## Calculated minimum direct gap and effective electron mass of crystals that contain nitrogen

We calculate the minimum direct gap and effective electron mass of 16 crystals that contain nitrogen. We use LDA and run the calculations in SIESTA 5.4.2. The table below shows the results. We take the structures as relaxed with r2SCAN. Mean atomic mass is a property of the formula. It is not an output of the calculations.

| crystal | structure | minimum direct gap (eV) | mean atomic mass (u) | electron mass (mₑ) |
|---|---|---|---|---|
| ScGa2In3N6 | C2 | 1.28 | 51.1 | 0.136 |
| ScAl3In4N8 | Pm | 1.19 | 43.6 | 0.192 |
| Si3Ge3N8 | P-6 | 3.31 | 29.6 | 0.454 |
| AlGa2BN4 | Pm | 3.11 | 29.2 | 0.337 |
| Sc2Al3BN6 | Cm | 2.96 | 22.1 | 1.326 |
| Y2In3BN6 | Cm | 0.86 | 51.4 | 0.228 |
| YIn4N5 | I4/m | 0.73 | 61.8 | 0.103 |
| AlGaInN3 | P6_3mc | 1.07 | 42.3 | 0.161 |
| Y3In2N5 | Immm | 0.79 | 56.6 | 0.131 |
| ScAl2In3N6 | C2 | 2.04 | 44.0 | 0.204 |
| AlBN2 | Pca2_1 | 4.47 | 16.5 | 0.648 |
| Zr3Si3N8 | R3 | 2.31 | 33.6 | 0.971 |
| Ge3Sn3N8 | P-6 | 0.77 | 49.0 | 0.163 |
| MgSiGeSnN4 | Cm | 1.55 | 37.5 | 0.531 |
| ScAlInN3 | P3m1 | 1.13 | 38.1 | 0.265 |
| Y6ScInN8 | P2/m | 0.38 | 50.3 | 0.216 |

AlBN2 has the largest minimum direct gap in the table, at 4.47 eV. Y6ScInN8 has the smallest, at 0.38 eV. As a rule, a higher mean atomic mass comes with a smaller minimum direct gap. The rule is a tendency, not a law. AlGaInN3 has a mean atomic mass of 42.3 u and a minimum direct gap of 1.07 eV. ScGa2In3N6 has a higher mean atomic mass, 51.1 u. Its minimum direct gap, 1.28 eV, is nonetheless larger. This pair goes against the trend. Group the crystals. Those that contain indium (9 of them) average 1.05 eV in minimum direct gap. The remaining ones average 2.64 eV.